Using UPET 0.3.1 and PET-OMat-S+D3(BJ), we calculated the outward shift of the neighbours, maximum shift of a host atom and defect formation energy for 10 point defects in crystals that contain niobium, and the table shows the results.

\begin{tabular}{lrrrrr}
\hline
crystal & crystal structure & defect & mean outward shift of neighbours (Å) & max. shift of a host atom (Å) & defect formation energy (eV) \\
\hline
LaNbSi2O8 & I-4m2 & Si vacancy (site 2 of 2), cell of 35 atoms & -0.219 & 0.6 & 9.53 \\
TaNbAl2N4O2 & P1 & N vacancy (site 4 of 4), cell of 29 atoms & -0.126 & 0.3 & 3.72 \\
NbS2Cl2 & C2/m & S-on-Cl antisite, cell of 30 atoms & -0.070 & 0.1 & 1.60 \\
NbAlPb2O6 & Pmm2 & Nb-on-Pb antisite, cell of 30 atoms & -0.046 & 0.5 & 1.01 \\
Li2TaNbO6 & R3 & Nb-on-Li antisite (site 1 of 2), cell of 40 atoms & -0.034 & 0.2 & 2.67 \\
Nb2AsP & Cm & P-on-Nb antisite (site 1 of 4), cell of 24 atoms & -0.019 & 0.1 & 3.24 \\
TaNbP2 & Imm2 & Ta-on-Nb antisite, −2\% biaxial strain in the (001) plane, cell of 36 atoms & -0.004 & 0.0 & 0.10 \\
NbFeSb & half-Heusler & Nb vacancy, cell of 23 atoms & 0.045 & 0.1 & 3.25 \\
NaNbO3 & R-3 & Nb vacancy, cell of 39 atoms & 0.219 & 0.3 & 16.16 \\
NbSbI4Cl4 & Imm2 & I vacancy (1-fold site), cell of 29 atoms & 0.245 & 0.6 & 1.55 \\
\hline
\end{tabular}

Of all the crystals here, the I vacancy in NbSbI4Cl4 has the largest outward shift of the neighbours (0.245 Å) and the Si vacancy in LaNbSi2O8 the smallest (-0.219 Å). Knowing the defect formation energy of a crystal here tells you little about its outward shift of the neighbours.